### Table of Poisson's ratio, lattice parameter a, Young's modulus and elastic constant C11 for crystals with the rock-salt structure

The table below gives calculated Poisson's ratio, lattice parameter a, Young's modulus and elastic constant C11 for 10 crystals with the rock-salt structure, obtained with PET-MAD-S 1.6 as implemented in UPET 0.3.1.

```
crystal  Poisson's ratio   a (Å)  Young's modulus (GPa)  C11 (GPa)
AlN                0.160  4.0388                 468.78      388.4
VC                 0.216  4.1444                 422.27      576.9
TaC                0.267  4.4615                 357.07      619.8
SnC                0.211  4.7450                 269.85      265.0
NaH                0.108  4.7840                  46.69       44.8
YS                 0.305  5.5336                 108.92      225.3
SnS                0.286  5.8279                  72.01      131.0
GeTe               0.199  5.9730                  89.64      147.1
LaP                0.243  6.0260                 120.50      182.8
LaBi               0.257  6.6551                  58.09       97.9
```

- Across the set, Young's modulus ranges from 46.69 GPa for NaH to 468.78 GPa for AlN.
- On the whole, elastic constant C11 and Young's modulus rise together: where the elastic constant C11 is higher, the Young's modulus tends to be higher as well.
- The trend does not hold for TaC and AlN. Although TaC has the higher elastic constant C11 of the two (619.8 GPa versus 388.4 GPa), its Young's modulus of 357.07 GPa is lower than that of AlN (468.78 GPa).
- The mean Young's modulus is 349.73 GPa for the 3 crystals that contain carbon and 137.80 GPa for those that do not.